# Calculated values of gap between filled and empty levels, change in volume per atom and substitution energy for point defects in crystals that contain silicon

The table below gives the gap between filled and empty levels, change in volume per atom and substitution energy for 13 point defects in crystals that contain silicon. All values were obtained from r2SCAN calculations carried out in the unnamed code.

<table>
<tr><th>crystal</th><th>crystal structure</th><th>defect</th><th>gap between filled and empty levels (eV)</th><th>change in volume (%)</th><th>substitution energy (eV)</th></tr>
<tr><td>MgSiN2</td><td>Pna2_1</td><td>Sn-doped, cell of 32 atoms</td><td>4.020</td><td>3.6</td><td>4.166</td></tr>
<tr><td>MgSiO3</td><td>C2/c</td><td>Sb-doped, cell of 60 atoms</td><td>1.074</td><td>2.8</td><td>6.940</td></tr>
<tr><td>YScSi2O7</td><td>C2</td><td>Bi-doped, cell of 33 atoms</td><td>0.969</td><td>4.4</td><td>8.343</td></tr>
<tr><td>ZnCu2SiTe4</td><td>I-42m</td><td>S-doped, cell of 32 atoms</td><td>0.494</td><td>-2.3</td><td>-0.517</td></tr>
<tr><td>HfSiN2O</td><td>P2_1</td><td>Ga-doped, cell of 30 atoms</td><td>0.271</td><td>2.4</td><td>4.327</td></tr>
<tr><td>Cd2Si2As3P</td><td>C2</td><td>Ge-doped, cell of 32 atoms</td><td>0.144</td><td>1.0</td><td>1.504</td></tr>
<tr><td>CoSi</td><td>P2_13</td><td>Mn-doped, cell of 32 atoms</td><td>0.000</td><td>1.6</td><td>1.076</td></tr>
<tr><td>SiSn6O8</td><td>F-43m</td><td>Fe-doped, cell of 60 atoms</td><td>0.000</td><td>0.1</td><td>4.615</td></tr>
<tr><td>SiGe</td><td>P-6m2</td><td>Bi-doped, +0.8% biaxial strain in the (0001) plane, cell of 36 atoms</td><td>0.000</td><td>0.8</td><td>1.579</td></tr>
<tr><td>Si3SnC4</td><td>P-43m</td><td>Al-doped, cell of 64 atoms</td><td>0.000</td><td>-0.9</td><td>-1.124</td></tr>
<tr><td>RuSi</td><td>P2_13</td><td>Cu-doped, cell of 64 atoms</td><td>0.000</td><td>-0.3</td><td>1.260</td></tr>
<tr><td>WMo2Si6</td><td>C222</td><td>P-doped, cell of 36 atoms</td><td>0.000</td><td>0.1</td><td>1.238</td></tr>
<tr><td>CdSiP2</td><td>I-42d</td><td>Zn-doped, cell of 32 atoms</td><td>0.000</td><td>0.8</td><td>1.854</td></tr>
</table>

The substitution energy ranges from -1.124 eV for Al-doped Si3SnC4 to 8.343 eV for Bi-doped YScSi2O7. For the majority of entries, a crystal whose change in volume per atom is larger than that of another also has a higher substitution energy. Comparing Mn-doped CoSi and Fe-doped SiSn6O8 shows a deviation from this behaviour, since Mn-doped CoSi combines a larger change in volume per atom (1.6 % against 0.1 %) with a substitution energy that is lower (1.076 eV against 4.615 eV). Averaged over the 4 crystals that contain oxygen, the substitution energy is 6.056 eV, against 1.226 eV for the others. The defects are neutral, and their energies refer to atoms exchanged with the pure elements.